# Band gap and bulk modulus in crystals of two elements

I calculated the band gap and bulk modulus of 11 crystals of two elements with HSE06+D3(BJ) in the unnamed plane-wave code, and the table below lists the results. I did not calculate the mean atomic mass. It comes from the chemical formula alone.

```
crystal               band gap (eV)  mean atomic mass (u)  bulk modulus (GPa)
HfO2 (fluorite)                 5.5                 70.16                 282
K2Te (antifluorite)             3.1                 68.60                  17
Rb2S (antifluorite)             3.1                 67.67                  20
LiI (rock salt)                 5.3                 66.92                  26
InN (zinc blende)               0.6                 64.41                 153
NaBr (rock salt)                5.6                 51.45                  26
Li2Te (antifluorite)            3.0                 47.16                  33
SrF2 (fluorite)                 9.1                 41.87                  75
Na2O (antifluorite)             3.8                 20.66                  61
Be2C (antifluorite)             1.9                 10.01                 224
Li2O (antifluorite)             6.8                  9.96                 101
```

SrF2 has the largest band gap in the table, 9.1 eV, and InN the smallest, 0.6 eV. There is no clear tendency linking the band gap to the mean atomic mass among these crystals. Be2C and Li2O are almost equal in mean atomic mass, at 10.01 u and 9.96 u. Their band gaps, 1.9 eV and 6.8 eV, are not.